Crystals with the zinc-blende structure: band gap and lattice parameter a

For 10 crystals with the zinc-blende structure, the table gives the band gap and lattice parameter a that GPAW 26.7.0 yields at the PW91 level. The mean atomic mass does not come from the calculations but follows from the formula.

| crystal | band gap (eV) | mean atomic mass (u) | a (Å) |
|---|---|---|---|
| InP | 0.44 | 72.9 | 5.9429 |
| InAs | 0.00 | 94.9 | 6.1665 |
| SiPb | 0.00 | 117.6 | 6.2702 |
| NiSb | 0.00 | 90.2 | 5.6961 |
| CdTe | 0.59 | 120.0 | 6.5896 |
| InN | 0.00 | 64.4 | 5.0342 |
| InSb | 0.00 | 118.3 | 6.6104 |
| CdO | 0.00 | 64.2 | 5.1177 |
| GeSn | 0.00 | 95.7 | 6.1999 |
| HgTe | 0.00 | 164.1 | 6.6430 |

The table places HgTe at the top in lattice parameter a, with 6.6430 Å, and InN at the bottom, with 5.0342 Å. Crystals with a higher mean atomic mass mostly have a larger lattice parameter a as well. An exception is NiSb, whose mean atomic mass of 90.2 u is higher than that of InP (72.9 u), while its lattice parameter a, 5.6961 Å, is smaller than that of InP, 5.9429 Å. The series InN 5.0342 Å, InP 5.9429 Å, InAs 6.1665 Å, InSb 6.6104 Å shows a steady rise in the lattice parameter a as the element changes down its group.